The following table gives the calculated change in volume per atom and distance to the site's neighbours for each of 15 point defects in crystals that contain mercury. All values were obtained with SevenNet-l3i5 in SevenNet.

```
crystal	crystal structure	defect	change in volume (%)	mean distance to neighbours (Å)
MgHgS2	R3m	12.5% N, +1.5% biaxial strain in the (0001) plane	-2.5	2.15
Cd2HgS3	Imm2	Al-doped, −0.75% biaxial strain in the (001) plane, cell of 30 atoms	-1.5	2.30
CdHg2S3	P3m1	Cu-doped, cell of 24 atoms	-2.9	2.33
Ga2HgS4	I-4	Zn-doped, cell of 35 atoms	-1.9	2.39
Cu2HgSiSe4	I-4	Ga-doped, cell of 32 atoms	0.6	2.46
Cu2HgGeS4	Pmn2_1	In-doped, cell of 32 atoms	-0.1	2.55
CaHgSO	P6_3mc	12.5% F, +1.6% biaxial strain in the (0001) plane	1.4	2.60
ZnHgSe2	R3m	In-doped, −1% biaxial strain in the (0001) plane, cell of 28 atoms	0.1	2.61
CdHgS2	Pmm2	16.7% As	2.4	2.62
Zn2Hg2SeS3	P3m1	Sb-doped, cell of 32 atoms	2.5	2.63
GaCuHg2Te4	I-4	Zn-doped, cell of 40 atoms	0.7	2.69
Mg2Zn2Hg3Te7	Cm	Al-doped, cell of 28 atoms	0.3	2.69
MgHgTeSe	R3m	In-doped, cell of 28 atoms	0.5	2.72
CdHgTeSe	R3m	Cl-doped, cell of 28 atoms	1.4	3.06
Cd3Hg2Te5	R3m	Bi-doped, cell of 30 atoms	1.4	3.06
```

The change in volume per atom ranges from -2.9 % for Cu-doped CdHg2S3 to 2.5 % for Sb-doped Zn2Hg2SeS3. A larger change in volume per atom is generally accompanied by a larger distance to the site's neighbours in this table. One exception is CaHgSO with 12.5% F. Its change in volume per atom of 1.4 % exceeds the 0.3 % of Al-doped Mg2Zn2Hg3Te7, while its distance to the site's neighbours, at 2.60 Å, is smaller than that of Al-doped Mg2Zn2Hg3Te7, at 2.69 Å.